# Survey of band gap and net spin moment per atom across crystals that contain oxygen

Calculations with LDA+U in GPAW 26.7.0 provided the band gap and net spin moment per atom of 15 crystals that contain oxygen, which are presented in the following table. The calculations were performed on structures that had been relaxed with r2SCAN beforehand. The mean atomic mass is determined by the formula of each crystal and is therefore independent of the calculations.

\begin{tabular}{lrrrr}
\hline
crystal & structure & mean atomic mass (u) & band gap (eV) & net moment per atom (μB) \\
\hline
TaFePb2O6 & P4/mmm & 75 & 0.41 & 0.500 \\
FeRuBi2O6 & R3 & 67 & 0.00 & 0.515 \\
BiFeO3 & R3m & 63 & 1.34 & 1.000 \\
Ba2TaFeO6 & P4/mmm & 61 & 0.00 & 0.497 \\
Sr2FeBiO6 & P4/mmm & 54 & 0.00 & 0.467 \\
TaFeO4 & Cmm2 & 50 & 1.41 & 0.833 \\
TaFeO4 & P2/c & 50 & 1.89 & 0.833 \\
HfVO4 & Cmmm & 49 & 1.58 & 0.167 \\
Sr2NiTeO6 & I4/m & 46 & 2.14 & 0.200 \\
Sr2NiMoO6 & I4/m & 43 & 2.01 & 0.200 \\
YCrO3 & Pnma & 38 & 3.20 & 0.600 \\
NaNiO2 & C2/m & 28 & 0.49 & 0.250 \\
VO2 & P4\_2/mnm & 28 & 0.00 & 0.333 \\
MnSO4 & Cmcm & 25 & 3.59 & 0.833 \\
MnHO2 & Cmcm & 22 & 0.00 & 1.000 \\
\hline
\end{tabular}

For the crystals listed, mean atomic mass and net spin moment per atom appear to be unrelated, at least in any clear way. Taking separately the 3 crystals that contain nickel, one finds a mean net spin moment per atom of 0.217 μB for them and of 0.631 μB for the rest. Whether all of these crystals can actually be made is not shown by calculations of this kind, and some of them exist only on paper.